### Crystals of space group I-42d: calculated extinction coefficient at 589 nm, refractive index at 589 nm, mean nearest-neighbour distance and refractive index at 193 nm

Calculations with GPAW at the PBEsol level supply the extinction coefficient at 589 nm, refractive index at 589 nm, mean nearest-neighbour distance and refractive index at 193 nm of the 12 crystals of space group I-42d assembled in the table.

```
crystal  extinction coefficient at 589 nm  refractive index at 589 nm  mean nearest-neighbour distance (Å)  refractive index at 193 nm
InAgSe2                              1.30                         3.0                                2.606                        1.67
CuBSe2                               0.07                         3.9                                2.150                        2.57
AlCuS2                               0.12                         3.0                                2.274                        3.07
GaCuSe2                              1.36                         3.1                                2.402                        2.05
CuInS2                               1.12                         2.9                                2.337                        2.11
CuBS2                                0.02                         3.4                                2.017                        2.62
AlAgSe2                              0.23                         3.1                                2.456                        2.00
BeGeP2                               0.12                         4.0                                2.204                        1.42
CdGeP2                               1.60                         4.3                                2.390                        1.37
ZnSnP2                               1.40                         4.4                                2.400                        1.25
MgSiAs2                              0.34                         4.5                                2.426                        1.27
MgSiP2                               0.05                         3.7                                2.324                        1.45
```

Of the crystals in the table, InAgSe2 has the largest mean nearest-neighbour distance, at 2.606 Å, while CuBS2 has the smallest, at 2.017 Å. Taken together, the entries show the extinction coefficient at 589 nm growing with the mean nearest-neighbour distance in most cases, so that a larger mean nearest-neighbour distance mostly goes with a higher extinction coefficient at 589 nm. A counterexample is provided by AlAgSe2, whose mean nearest-neighbour distance is larger than that of CdGeP2 (2.456 Å against 2.390 Å) while its extinction coefficient at 589 nm is lower (0.23 against 1.60). CuInS2 and MgSiP2 have nearly the same mean nearest-neighbour distance, 2.337 Å and 2.324 Å, but clearly different extinction coefficients at 589 nm, 1.12 and 0.05.